# The minimum direct gap and volume per atom of crystals of space group Pnma

Below are calculated minimum direct gap and volume per atom for 13 crystals of space group Pnma. The calculations used PBE and ran in VASP 6.6.1. Unlike the other values, the mean atomic mass is fixed by the formula alone.

| crystal | mean atomic mass (u) | minimum direct gap (eV) | volume per atom (Å³) |
|---|---|---|---|
| Cs2Se | 114.93 | 1.816 | 46.75 |
| KNaTe | 63.23 | 1.950 | 34.80 |
| Sb2Se3 | 96.09 | 0.792 | 29.75 |
| LaSeBr | 99.26 | 1.587 | 28.14 |
| HfPbS3 | 96.37 | 1.494 | 24.84 |
| Li2HIO | 31.56 | 4.380 | 19.65 |
| Zn2BrN | 56.17 | 1.965 | 18.82 |
| BiF3 | 66.49 | 4.641 | 14.83 |
| SrZrO3 | 45.37 | 3.733 | 14.17 |
| GeO2 | 34.88 | 2.831 | 13.13 |
| LaGaO3 | 51.33 | 3.408 | 12.26 |
| ScF3 | 25.49 | 5.744 | 11.40 |
| CdAl2O4 | 32.91 | 2.409 | 10.88 |

Sort the crystals by minimum direct gap, and the mean atomic mass mostly falls as you go. The tendency does not hold for BiF3 and CdAl2O4. With 4.641 eV against 2.409 eV, BiF3 has the larger minimum direct gap, but with 66.49 u against 32.91 u, its mean atomic mass is higher. The same happens with Cs2Se and Sb2Se3. Of the two, Cs2Se has the larger minimum direct gap (1.816 eV against 0.792 eV). Its mean atomic mass, though, is higher: 114.93 u against 96.09 u. On average, the minimum direct gap is 1.398 eV for the 3 crystals that contain selenium, and 3.256 eV for the others. At the top for minimum direct gap stands ScF3, with 5.744 eV. At the bottom stands Sb2Se3, with 0.792 eV. With PBE, crystals usually end up slightly larger than in measurements. So the densities are slightly too low.